**Point defects in crystals that contain tellurium and their distance to the site's neighbours and change in volume per atom**

The following table collects calculated values of the distance to the site's neighbours and change in volume per atom for 8 point defects in crystals that contain tellurium. Each value was obtained with SCAN, as implemented in VASP 6.6.1.

| crystal | crystal structure | defect | mean distance to neighbours (Å) | change in volume (%) |
|---|---|---|---|---|
| Pb4Te3Se | P4/mmm | 16.7% Sb | 3.21 | -1.14 |
| Zn2TeS | R3m | 25% Ga | 2.53 | 4.29 |
| CrTe | NiAs type | 16.7% Br | 2.91 | 0.72 |
| MgTe | Imm2 | Bi-doped, +0.5% biaxial strain in the (110) plane, cell of 32 atoms | 2.86 | 0.27 |
| Pb2TeS | R-3m | Se-doped, −1.5% biaxial strain in the (0001) plane, cell of 28 atoms | 3.07 | 0.51 |
| ZnTe | P6_422 | Bi-doped, cell of 24 atoms | 2.66 | 0.04 |
| AlCuTe2 | P3m1 | 25% Cl | 2.80 | -5.89 |
| Cd3HgTe3S | Pm | I-doped, cell of 32 atoms | 3.07 | 1.53 |

The distance to the site's neighbours ranges from 2.53 Å for Zn2TeS with 25% Ga to 3.21 Å for Pb4Te3Se with 16.7% Sb. There is no discernible relation between the change in volume per atom and the distance to the site's neighbours in these data.